The table below collects the electronic permittivity, Young's modulus and elastic constant C11 for 8 crystals of space group P4/mmm that contain oxygen. Every value comes from an LDA calculation carried out in VASP 6.6.1.

```
crystal    electronic relative permittivity  Young's modulus (GPa)  C11 (GPa)
Ca2TaAlO6                               4.6                    285        441
Ca2TiSnO6                               5.0                    255        320
BaSn2PbO6                               5.3                    242        308
Ca2ZrSnO6                               4.3                    231        293
Ba2ZrPbO6                               5.2                    219        267
Sr2ZrPbO6                               4.8                    205        262
ZrGe2SnO6                               7.9                    198        282
Ca2ZrPbO6                               4.8                    185        254
```

The electronic permittivity is highest for ZrGe2SnO6, with 7.9, and lowest for Ca2ZrSnO6, with 4.3. There is no evident connection between the electronic permittivity and the Young's modulus of the crystals listed here. The mean electronic permittivity is 4.7 among the 4 crystals that contain calcium and 5.8 among the rest.